Results: maximum atomic spin moment and gap between filled and empty levels for point defects in crystals that contain nitrogen

I used VASP with r2SCAN+D4 to calculate the maximum atomic spin moment and gap between filled and empty levels of the 6 point defects in crystals that contain nitrogen in this table. The geometries come from an earlier relaxation with PBEsol.

```
crystal	crystal structure	defect	max. spin moment of an atom (μB)	gap between filled and empty levels (eV)
Al5GaN6	P3m1	Al vacancy (site 1 of 5), cell of 47 atoms	0.49	0.050
GaN	zinc blende	N interstitial, cell of 33 atoms	0.46	0.111
BN	zinc blende	Si-doped, cell of 54 atoms	0.19	0.000
Al3NO3	R-3m	N vacancy, cell of 55 atoms	0.18	0.880
MgZnSi2N4	P2_1	N vacancy (site 4 of 4), cell of 31 atoms	0.15	1.005
Si3N4	I-43d	N vacancy, cell of 27 atoms	0.10	0.000
```

In this set, knowing the maximum atomic spin moment of a crystal tells me little about its gap between filled and empty levels. The Al vacancy in Al5GaN6 has the largest maximum atomic spin moment in the table, 0.49 μB, and the N vacancy in Si3N4 has the smallest maximum atomic spin moment, 0.10 μB.